# C-axis thermal expansion coefficient at 300 K, lattice parameter c and Young's modulus in crystals of the NiAs type

For 11 crystals of the NiAs type, the c-axis thermal expansion coefficient at 300 K, lattice parameter c and Young's modulus given below were calculated with PET-OMAD-S, using UPET.

```
crystal  c-axis thermal expansion coefficient at 300 K (×10⁻⁶/K)  c (Å)  Young's modulus (GPa)
NiS                                                           88  5.080                   56.1
NiTe                                                          24  5.190                   98.1
AuSn                                                          24  5.551                   70.1
PdSb                                                          20  5.581                   79.8
PdTe                                                          14  5.602                   67.2
RhBi                                                           8  5.630                  115.9
GaAs                                                          30  6.281                   32.8
TiS                                                            0  6.407                  253.0
InAs                                                          17  6.827                   42.9
AlRh                                                           5  7.656                  169.8
AlAg                                                           5  8.828                   88.3
```

The Young's modulus ranges from 32.8 GPa for GaAs to 253.0 GPa for TiS. The c-axis thermal expansion coefficient at 300 K tends to fall as the Young's modulus rises across the table. NiTe and PdTe are one exception. NiTe has the higher Young's modulus of the two, 98.1 GPa compared with 67.2 GPa, while its c-axis thermal expansion coefficient at 300 K, 24 ×10⁻⁶/K, is larger than that of PdTe, 14 ×10⁻⁶/K.